Formation energy and volume per atom of crystals that contain magnesium

We have now calculated the formation energy and volume per atom for 9 crystals that contain magnesium, using r2SCAN+D3(BJ)-ATM in the unnamed code, and the results are collected in the table. The mean atomic mass is given by the formula of each crystal and is not an output of the calculations.

| crystal | structure | mean atomic mass (u) | formation energy (eV/atom) | volume per atom (Å³) |
|---|---|---|---|---|
| CaMg2ZnCd2Se6 | Cm | 71.06 | -1.182 | 27.515 |
| Mg2Zn3CdO6 | P31m | 37.76 | -1.979 | 12.344 |
| Mg3Zn5Te8 | Cm | 88.79 | -0.709 | 30.090 |
| MgZnH4O4 | C2/m | 15.77 | -1.585 | 7.916 |
| CaMg2ZnCd2O6 | Cm | 39.57 | -2.112 | 13.955 |
| CaMg2ZnCd2S6 | Cm | 47.60 | -1.366 | 23.982 |
| Mg2Zn3CdO6 | Cm | 37.76 | -1.959 | 12.350 |
| MgZnSe2 | Pmc2_1 | 61.91 | -1.135 | 24.215 |
| Li2MgZrO4 | I-4m2 | 24.18 | -2.989 | 9.800 |

None of the other crystals reaches the volume per atom of Mg3Zn5Te8, which is 30.090 Å³, and none goes below that of MgZnH4O4, which is 7.916 Å³. Where the volume per atom is larger, the mean atomic mass is usually higher too.

The series CaMg2ZnCd2O6 13.955 Å³, CaMg2ZnCd2S6 23.982 Å³, CaMg2ZnCd2Se6 27.515 Å³ changes one element down a group, and the volume per atom goes up every time. Averaged over the 5 crystals that contain oxygen, the volume per atom is 11.273 Å³. The other crystals average 26.450 Å³.